### Table of densities of states near the Fermi level for crystals that contain lead

VASP calculations at the LAK level gave the densities of states near the Fermi level of the 9 crystals that contain lead listed here. Crystal structures come from a prior relaxation with r2SCAN. Unlike the other columns, the mean atomic mass follows directly from the formula.

\begin{tabular}{lrr}
\hline
crystal & DOS within 0.2 eV of the Fermi level (states/eV per atom) & mean atomic mass (u) \\
\hline
GaPt6Pb (P4/mmm) & 0.48 & 181 \\
Ge5Pb3 (C222) & 0.45 & 123 \\
Nb2PbC (P6\_3/mmc) & 0.42 & 101 \\
GePb6C (Cm) & 0.41 & 166 \\
HgPbTe2 (R-3m) & 0.31 & 166 \\
TaPb2BiO6 (P4/mmm) & 0.16 & 90 \\
BaSrNbPbO6 (Pmmm) & 0.05 & 62 \\
Si5Sn2Pb (Cmm2) & 0.02 & 73 \\
Ge7Pb (Pmm2) & 0.02 & 89 \\
\hline
\end{tabular}

Crystals with a higher density of states near the Fermi level mostly have a higher mean atomic mass. Nb2PbC runs against this: its density of states near the Fermi level is higher than that of HgPbTe2 (0.42 states/eV per atom against 0.31 states/eV per atom), but its mean atomic mass is lower (101 u against 166 u).